### Reading a table of zinc vacancies: outward shift of the neighbours, defect formation energy and maximum shift of a host atom

The outward shift of the neighbours, defect formation energy and maximum shift of a host atom of 9 zinc vacancies appear in the table that follows. They come from calculations with MACE-MPA-0, carried out in MACE.

| crystal | crystal structure | defect | mean outward shift of neighbours (Å) | defect formation energy (eV) | max. shift of a host atom (Å) |
|---|---|---|---|---|---|
| MgZn3O4 | Pm | Zn vacancy (site 3 of 3), cell of 31 atoms | 0.21 | 4.314 | 0.3 |
| MgZn2O3 | C2/m | Zn vacancy (site 2 of 2), cell of 23 atoms | 0.11 | 3.547 | 0.1 |
| MgZn4O5 | R-3m | Zn vacancy (site 1 of 2), cell of 39 atoms | 0.11 | 2.914 | 0.1 |
| MgZnS2 | P-4m2 | Zn vacancy, +1.5% biaxial strain in the (001) plane, cell of 31 atoms | 0.03 | 4.014 | 0.1 |
| Zn6SeS5 | P3m1 | Zn vacancy (site 4 of 6), cell of 35 atoms | 0.01 | 3.653 | 0.1 |
| ZnCuAgPt | Pmm2 | Zn vacancy, cell of 31 atoms | -0.03 | 1.103 | 0.2 |
| MnZn | CsCl type | Zn vacancy, cell of 31 atoms | -0.08 | 1.619 | 0.1 |
| Zn8Cu5 | I-43m | Zn vacancy (12-fold site), cell of 25 atoms | -0.11 | 0.558 | 0.4 |
| ZnTe | I-4m2 | Zn vacancy, −1.2% biaxial strain in the (001) plane, cell of 31 atoms | -0.15 | 1.656 | 0.2 |

The largest outward shift of the neighbours in the table belongs to the Zn vacancy in MgZn3O4, at 0.21 Å, and the smallest to the Zn vacancy in ZnTe, at -0.15 Å. The defect formation energy and the outward shift of the neighbours broadly rise together: the crystals with a higher defect formation energy are, for the most part, those with a larger outward shift of the neighbours.

Compare the Zn vacancy in Zn6SeS5 with the Zn vacancy in MgZn4O5: the Zn vacancy in Zn6SeS5 has the higher defect formation energy, 3.653 eV as against 2.914 eV, and yet its outward shift of the neighbours (0.01 Å) is smaller than that of the Zn vacancy in MgZn4O5 (0.11 Å). If we group together the 3 crystals that contain oxygen, their outward shifts of the neighbours average 0.14 Å. The other crystals average -0.06 Å. The defects are neutral, and their energies are for atoms exchanged with the pure elements.